**Table of effective hole mass and density for crystals of space group P1**

The 10 crystals of space group P1 in the table come with their effective hole mass and density. These are PBEsol results from SIESTA.

```
crystal	hole mass (mₑ)	density (g/cm³)
Y2TaNbO8	1.77	6.8
ZrHf2Si3N8	1.50	6.6
MgZnSn6O8	1.07	5.5
Ta2SbAsO8	1.03	7.4
Mg3ZnCd2O6	0.84	4.8
ZrZnCu2Se3S	0.62	5.2
MgZn3Cd2O6	0.41	5.7
ZnCu2SiSe3S	0.37	5.0
In2CdSeS3	0.32	4.8
Ga5InAs5P	0.06	5.1
```

The mean density is 5.0 g/cm³ for the 3 crystals that contain selenium. It is 6.0 g/cm³ for all other entries. On the whole, the effective hole mass is larger in crystals whose density is higher. Compare Ga5InAs5P (density 5.1 g/cm³, effective hole mass 0.06 mₑ) with Mg3ZnCd2O6 (density 4.8 g/cm³, effective hole mass 0.84 mₑ). Here the crystal with the higher density has the smaller effective hole mass. The comparison of Ta2SbAsO8 with ZrHf2Si3N8 gives one more exception. Here Ta2SbAsO8 has the higher density of the two, at 7.4 g/cm³ compared with 6.6 g/cm³. But Ta2SbAsO8 has a smaller effective hole mass, at 1.03 mₑ compared with 1.50 mₑ for ZrHf2Si3N8.